## Status of the mean nearest-neighbour distance and Debye temperature calculations for crystals of space group I4/mmm that contain molybdenum

This report covers 10 crystals of space group I4/mmm that contain molybdenum. For each of them I calculated the mean nearest-neighbour distance and Debye temperature with PET-OMat-S in UPET, and the table gives the values.

| crystal | mean nearest-neighbour distance (Å) | elastic Debye temperature (K) |
|---|---|---|
| W2MoSi6 | 2.6072 | 597.06 |
| Ni2Mo3Si10 | 2.4174 | 583.70 |
| TiAl4Co6Mo | 2.4838 | 531.07 |
| Hf2TiMoN4 | 2.1758 | 484.23 |
| WMo8 | 2.7380 | 426.22 |
| AlMo2 | 2.6846 | 415.11 |
| Co2NiMo2 | 2.5277 | 360.15 |
| TiMo2 | 2.7050 | 356.16 |
| TaW5Mo2 | 2.7658 | 349.92 |
| Ta3Mo2 | 2.7772 | 258.33 |

Of the crystals in the table, Ta3Mo2 has the largest mean nearest-neighbour distance (2.7772 Å) and Hf2TiMoN4 the smallest mean nearest-neighbour distance (2.1758 Å). I see a general tendency for a larger mean nearest-neighbour distance to go with a lower Debye temperature. I note an exception in W2MoSi6 compared with Hf2TiMoN4: its mean nearest-neighbour distance is larger (2.6072 Å versus 2.1758 Å), while its Debye temperature is higher (597.06 K versus 484.23 K). WMo8 and Co2NiMo2 break the tendency as well. In my results WMo8 has the larger mean nearest-neighbour distance, 2.7380 Å against 2.5277 Å for Co2NiMo2, while its Debye temperature of 426.22 K is higher than the 360.15 K I obtained for Co2NiMo2.